### A look at transverse speed of sound, elastic constant C12 and volume per atom in crystals that contain tellurium

Here are 9 crystals that contain tellurium with their transverse speed of sound, elastic constant C12 and volume per atom. Every value comes from a CHGNet 0.3.0 calculation run in the chgnet package.

```json
[
  {"crystal": "CdTe", "structure": "zinc blende", "transverse speed of sound (km/s)": 0.7, "C12 (GPa)": 26.1, "volume per atom (Å³)": 36.51},
  {"crystal": "LiInTe2", "structure": "I-42d", "transverse speed of sound (km/s)": 0.6, "C12 (GPa)": 30.6, "volume per atom (Å³)": 33.83},
  {"crystal": "PbTe", "structure": "rock salt", "transverse speed of sound (km/s)": 0.8, "C12 (GPa)": 31.5, "volume per atom (Å³)": 35.52},
  {"crystal": "Mg2Cd3Te5", "structure": "I-4m2", "transverse speed of sound (km/s)": 0.9, "C12 (GPa)": 32.5, "volume per atom (Å³)": 35.47},
  {"crystal": "GeTe", "structure": "rock salt", "transverse speed of sound (km/s)": 0.9, "C12 (GPa)": 40.4, "volume per atom (Å³)": 27.16},
  {"crystal": "InCuTe2", "structure": "I-42d", "transverse speed of sound (km/s)": 0.5, "C12 (GPa)": 41.6, "volume per atom (Å³)": 31.18},
  {"crystal": "MgTe", "structure": "zinc blende", "transverse speed of sound (km/s)": 1.2, "C12 (GPa)": 54.8, "volume per atom (Å³)": 34.44},
  {"crystal": "Bi2TeO2", "structure": "I4/mmm", "transverse speed of sound (km/s)": 0.9, "C12 (GPa)": 71.0, "volume per atom (Å³)": 20.97},
  {"crystal": "MoTeO6", "structure": "P4/mmm", "transverse speed of sound (km/s)": 4.5, "C12 (GPa)": 186.7, "volume per atom (Å³)": 14.20}
]
```

Crystals with a larger volume per atom tend to have a lower elastic constant C12, though not in every case. Compare Mg2Cd3Te5 with LiInTe2. Mg2Cd3Te5 has a larger volume per atom, 35.47 Å³ against 33.83 Å³, and still its elastic constant C12, at 32.5 GPa, is higher than that of LiInTe2, at 30.6 GPa. Of all the crystals here, CdTe has the largest volume per atom (36.51 Å³) and MoTeO6 the smallest (14.20 Å³).